### A table of crystals that contain palladium and their density, longitudinal speed of sound, Debye temperature and shear modulus

We calculated the density, longitudinal speed of sound, Debye temperature and shear modulus for 11 crystals that contain palladium with SevenNet-0 in SevenNet 0.13.0, and the results are listed below. One caution: these calculations can't show whether every crystal here can be made. Some are only known on paper.

```
crystal            density (g/cm³)  longitudinal speed of sound (km/s)  elastic Debye temperature (K)  shear modulus (GPa)
Fe2PdPt (Pmmm)                12.4                                4.14                         306.80                60.85
Fe2PdPt (C2/m)                12.3                                4.49                         293.76                54.82
MnFeNiPd (P4mm)                8.8                                4.21                         328.84                47.84
YbPd5 (P6/mmm)                10.7                                4.09                         252.05                42.08
Hf3Pd2Si3 (Cmcm)              10.3                                4.56                         263.70                41.57
Pd4B3 (C2/c)                   9.5                                4.83                         288.96                35.37
AlCuPd2 (Pmmm)                 8.9                                4.76                         263.07                31.71
LiCuPd (Imma)                  6.3                                4.73                         294.72                30.36
NiAuPd4Sn2 (Pmmm)             11.6                                3.92                         209.61                28.99
NaAgPdH4 (I-4m2)               5.1                                4.08                         279.37                17.70
YCdPd (P-62m)                  7.7                                3.48                         153.22                12.46
```

Crystals with a higher density mostly have a higher shear modulus as well. NiAuPd4Sn2 and MnFeNiPd go against this. With 11.6 g/cm³, NiAuPd4Sn2 has the higher density (for MnFeNiPd it is 8.8 g/cm³), but the shear modulus of NiAuPd4Sn2, 28.99 GPa, is lower than that of MnFeNiPd, 47.84 GPa.